## Calculated elastic constant C44, elastic constant C11 and Debye temperature for a set of crystals of three elements

Tabulated are calculated elastic constant C44, elastic constant C11 and Debye temperature (MACE-MPA-0, MACE) for 14 crystals of three elements.

| crystal | structure | C44 (GPa) | C11 (GPa) | elastic Debye temperature (K) |
|---|---|---|---|---|
| AlFe3C | Pm-3m | 106.2 | 400.70 | 644 |
| CaZnO2 | I4_1/amd | 60.9 | 177.07 | 519 |
| ZrCoAs | half-Heusler | 86.2 | 308.98 | 443 |
| Zn2SnO4 | spinel | 70.8 | 189.58 | 410 |
| Zr2W3N5 | R-3m | 75.2 | 350.75 | 309 |
| LaNO4 | I4_1/amd | 28.4 | 123.63 | 305 |
| GdGaGe | P-6m2 | 65.2 | 124.00 | 289 |
| Hf3V2Al3 | P6_3/mcm | 44.2 | 200.66 | 285 |
| CdZnS2 | I-42d | 34.3 | 78.80 | 271 |
| Y3Zn2Au | P4/mmm | 39.2 | 99.18 | 250 |
| ScZrAg6 | P-6m2 | 35.2 | 116.07 | 240 |
| ZnHgS2 | R3m | 19.1 | 87.96 | 224 |
| ScAlAu | half-Heusler | 21.1 | 96.58 | 210 |
| In3Pd8Sn | P-6m2 | 13.2 | 178.80 | 198 |

AlFe3C has the highest Debye temperature (644 K), In3Pd8Sn the lowest (198 K). Crystals with a higher elastic constant C44 mostly have a higher Debye temperature as well. One departure: Zr2W3N5 exceeds CaZnO2 in elastic constant C44 (75.2 GPa against 60.9 GPa), while its Debye temperature of 309 K is lower than the 519 K of CaZnO2.